## Calculated band gap, density, maximum zone-centre phonon frequency without LO shift and electronic permittivity for crystals that contain oxygen

The table below lists the band gap, density, maximum zone-centre phonon frequency without LO shift and electronic permittivity of 8 crystals that contain oxygen. All values were calculated with LDA in the unnamed code.

```
crystal    structure  band gap (eV)  density (g/cm³)  max. phonon at Γ, no LO shift (cm⁻¹)  electronic relative permittivity
Ba2HfTiO6      Fm-3m            2.5              7.6                                   808                               5.6
BaTiO3          P4mm            1.8              6.3                                   510                               6.4
HfGeO4         F-43m            4.5              3.5                                  1032                               2.3
HfTiO4        P4/mmm            1.3              8.3                                   716                               7.7
BaTiO3          Amm2            2.0              6.3                                   509                               6.3
TiO2        P4_2/nmc            2.4              4.7                                   694                               8.1
GaAgO2      P6_3/mmc            0.8              7.6                                   712                               6.4
GeO2          P3_121            3.5              4.5                                   920                               3.2
```

The density and the band gap tend to move in opposite directions, so a higher density usually comes with a smaller band gap. Ba2HfTiO6 departs from this tendency: its density is higher than that of BaTiO3 (P4mm) (7.6 g/cm³ against 6.3 g/cm³), yet its band gap is larger (2.5 eV against 1.8 eV). Of the crystals in the table, HfTiO4 has the highest density, at 8.3 g/cm³, and HfGeO4 has the lowest density, at 3.5 g/cm³.